# Fermi velocities in crystals that contain sulfur

I ran LDA calculations in Elk 10.4.9 for 12 crystals that contain sulfur, and the table collects the resulting Fermi velocities. All structures were first relaxed with r2SCAN, and the calculations start from those. I include the mean atomic mass for reference. It depends only on the formula.

```
crystal	structure	mean atomic mass (u)	mean Fermi velocity (×10⁵ m/s)
PbS	P4_2/mmc	119.6	3.360
Cd2TeS	P4/mmm	96.1	5.022
CdPbS2	P4/mmm	95.9	6.096
Cd2SeS	R-3m	84.0	3.228
CdSnS2	P4/mmm	73.8	6.708
NbS	zinc blende	62.5	3.823
NbS	WC type	62.5	5.629
NbS	NiAs type	62.5	2.892
YS	rock salt	60.5	8.619
ZrS2	fluorite	51.8	3.110
ZnS	rock salt	48.7	3.755
ScS	rock salt	38.5	7.100
```

Of all the crystals in the table, YS has the highest Fermi velocity, 8.619 ×10⁵ m/s. The lowest Fermi velocity, 2.892 ×10⁵ m/s, belongs to NbS (NiAs type). I looked for a link between the Fermi velocity and the mean atomic mass in these crystals and did not find a clear one.